Using CP2K at the PBE level, we have calculated the densities of states near the Fermi level of 17 crystals that contain carbon. The results are collected in the table below. The calculations employ structures relaxed in advance with PBEsol. The mean atomic mass requires no calculation, as it is fixed by the chemical formula.

| crystal | structure | mean atomic mass (u) | DOS within 0.2 eV of the Fermi level (states/eV per atom) |
|---|---|---|---|
| TaWCN | Pmm2 | 98 | 0.08 |
| Si2Ge3Sn2C | R3m | 65 | 0.10 |
| Hf4TiC5 | C2/m | 82 | 0.14 |
| GeSnPb4C4 | Imm2 | 107 | 0.15 |
| Hf4TaC5 | R-3m | 95 | 0.20 |
| Si3Ge2SnC2 | Amm2 | 47 | 0.21 |
| HfTi3CN3 | P4mm | 47 | 0.35 |
| Ta4CN3 | R-3m | 97 | 0.36 |
| TaSi2C3 | P3m1 | 46 | 0.38 |
| Nb2AlC | P6_3/mmc | 56 | 0.40 |
| Nb3CN2 | Immm | 53 | 0.41 |
| TaC | R3m | 96 | 0.42 |
| YRe2SiC | Cmcm | 100 | 0.43 |
| CdGeCO | R3m | 53 | 0.45 |
| V4MoAs4C | P3m1 | 61 | 0.49 |
| Ir2CS | P6_3/mmc | 107 | 0.54 |
| Ta2NbC3 | Amm2 | 82 | 0.79 |

Within this set, the mean atomic mass shows no evident dependence on the density of states near the Fermi level. The mean density of states near the Fermi level is 0.15 states/eV per atom for the 3 crystals that contain tin and 0.39 states/eV per atom for all others. The density of states near the Fermi level is highest for Ta2NbC3, at 0.79 states/eV per atom, and lowest for TaWCN, at 0.08 states/eV per atom.